## Density and mean nearest-neighbour distance for a set of crystals of space group P3m1

The table below lists the density and mean nearest-neighbour distance of 19 crystals of space group P3m1, as calculated with PET-MAD-S 1.6 in UPET. Of the quantities listed, only the mean atomic mass is independent of the calculations, since it is fixed by the formula.

\begin{tabular}{lrrr}
\hline
crystal & density (g/cm³) & mean nearest-neighbour distance (Å) & mean atomic mass (u) \\
\hline
SnPb2TeS2 & 6.999 & 3.0100 & 120.8 \\
CdPbSe2 & 5.875 & 2.7295 & 119.4 \\
Na2Li2TeSe3 & 3.716 & 2.7203 & 53.0 \\
In3NiAg & 8.562 & 2.7123 & 102.2 \\
Ti2TaCu3 & 8.781 & 2.6422 & 77.9 \\
GaIn5As6 & 5.499 & 2.5938 & 91.1 \\
AlTlAsP & 5.558 & 2.5010 & 84.3 \\
AlGaIn2As3P & 4.843 & 2.4881 & 72.8 \\
W4MoAs4C & 12.847 & 2.4662 & 114.3 \\
ScAlP2 & 2.377 & 2.4217 & 33.5 \\
TiCoNiSi6 & 4.426 & 2.3129 & 37.1 \\
In2AsN & 6.171 & 2.2905 & 79.6 \\
LiAlS2 & 2.057 & 2.2308 & 24.5 \\
CuSi2P3 & 3.300 & 2.2045 & 35.4 \\
TiWCN & 10.396 & 2.1538 & 64.4 \\
GePbC2 & 8.349 & 2.0762 & 76.0 \\
TiC & 4.392 & 2.0579 & 29.9 \\
Al6SbN5 & 3.772 & 1.9600 & 29.5 \\
ZnBeO2 & 4.775 & 1.7149 & 26.6 \\
\hline
\end{tabular}

In general, the mean nearest-neighbour distance increases with the mean atomic mass, although the correspondence is not strict. W4MoAs4C departs from this tendency. Its mean atomic mass is higher than that of Na2Li2TeSe3 (114.3 u against 53.0 u), yet its mean nearest-neighbour distance is smaller (2.4662 Å against 2.7203 Å). A similar exception is presented by GePbC2 and ScAlP2. Of the two, GePbC2 has the higher mean atomic mass (76.0 u and 33.5 u, respectively), while its mean nearest-neighbour distance of 2.0762 Å is nonetheless smaller than the value of 2.4217 Å obtained for ScAlP2. SnPb2TeS2 stands at the upper end of the range, with a mean nearest-neighbour distance of 3.0100 Å, and ZnBeO2 at the lower end, with 1.7149 Å.